# Table of bulk modulus and shear modulus for crystals that contain tungsten

The table below lists the bulk modulus and shear modulus of 9 crystals that contain tungsten, which I calculated with SevenNet-0 in SevenNet. The mean atomic mass in the table is not a calculated result. It follows directly from the chemical formula.

| crystal | bulk modulus (GPa) | shear modulus (GPa) | mean atomic mass (u) |
|---|---|---|---|
| Cr2WB3 (C2/m) | 316.74 | 87.9 | 53.38 |
| TiWSi4 (Amm2) | 172.47 | 48.3 | 57.34 |
| VW3Si8 (Immm) | 213.69 | 67.9 | 68.93 |
| WMo2N3 (P6_3/mmc) | 367.80 | 130.5 | 69.63 |
| ZrWC2 (P-6m2) | 258.65 | 94.9 | 74.77 |
| CrW3C2N2 (Fmm2) | 314.17 | 78.2 | 81.94 |
| WSiGe (I4mm) | 182.68 | 55.0 | 94.85 |
| WSiGe (P4/mmm) | 174.39 | 49.1 | 94.85 |
| W5Mo2 (Fmmm) | 290.30 | 26.2 | 158.73 |

The data show a positive link between bulk modulus and shear modulus, although some crystals may not follow it. An example against the trend: W5Mo2 has a higher bulk modulus than WSiGe (I4mm), 290.30 GPa compared with 182.68 GPa, and still a lower shear modulus, 26.2 GPa compared with 55.0 GPa. No crystal in the table exceeds WMo2N3 in bulk modulus (367.80 GPa), and none falls below TiWSi4 (172.47 GPa).